# Shear modulus, volume per atom and transverse speed of sound in crystals of space group Pmm2 that contain phosphorus

This table gives calculated shear modulus, volume per atom and transverse speed of sound of 8 crystals of space group Pmm2 that contain phosphorus. The calculations were done with PET-OMAD-S in UPET 0.3.1.

| crystal | shear modulus (GPa) | volume per atom (Å³) | transverse speed of sound (km/s) |
|---|---|---|---|
| B4SbAs2P | 101 | 14.004 | 4.4 |
| TaNb3Bi2P2 | 63 | 19.023 | 2.5 |
| AlGaSbP | 34 | 24.235 | 2.8 |
| Ga6Sb3AsP2 | 32 | 24.493 | 2.5 |
| Al6Sb3AsP2 | 32 | 24.901 | 2.9 |
| Ga4Sb3P | 30 | 26.116 | 2.3 |
| GaIn3Sb2AsP | 23 | 29.043 | 2.1 |
| In6Sb3AsP2 | 22 | 30.233 | 2.0 |

Shear modulus and volume per atom mostly change in opposite directions, with higher shear moduli going along with smaller volumes per atom. In6Sb3AsP2 has the largest volume per atom in the table (30.233 Å³), and B4SbAs2P has the smallest volume per atom (14.004 Å³).